This table gives the mean nearest-neighbour distance and surface energy of 10 films with (0001) faces. The values are results of calculations with MACE-MPA-0+D3(BJ) in MACE.

| crystal | crystal structure | film | mean nearest-neighbour distance (Å) | surface energy (J/m²) |
|---|---|---|---|---|
| SiO2(0001) | P3_221 | 12.7 Å | 1.6048 | 2.380 |
| Si3N4(0001) | P6_3/m | 5.8 Å | 1.6674 | 2.998 |
| Al2O3(0001) | R-3c | 8.8 Å | 1.7942 | 2.045 |
| Ge3N4(0001) | P6_3/m | 7.8 Å | 1.8037 | 2.076 |
| Mg2Pt3O8(0001) | R-3m | 14.5 Å | 2.0275 | 0.999 |
| Sn3N4(0001) | P6_3/m | 8.6 Å | 2.0276 | 1.519 |
| In2O3(0001) | R-3c | 4.9 Å | 2.0509 | 1.448 |
| Y2O3(0001) | R-3c | 7.6 Å | 2.1660 | 1.674 |
| La2O3(0001) | P-3m1 | 12.1 Å | 2.4210 | 0.974 |
| Na3Sb(0001) | P6_3/mmc | 14.2 Å | 3.0663 | 0.413 |

Of all entries, Na3Sb(0001) has the largest mean nearest-neighbour distance (3.0663 Å). At the other end stands SiO2(0001), with 1.6048 Å. The surface energy and the mean nearest-neighbour distance tend to move in opposite directions. Where the surface energy is higher, the mean nearest-neighbour distance is mostly smaller. Y2O3(0001) is an exception. Its surface energy is higher than that of Mg2Pt3O8(0001) (1.674 J/m² against 0.999 J/m²). Yet its mean nearest-neighbour distance, 2.1660 Å, is larger than that of Mg2Pt3O8(0001), 2.0275 Å.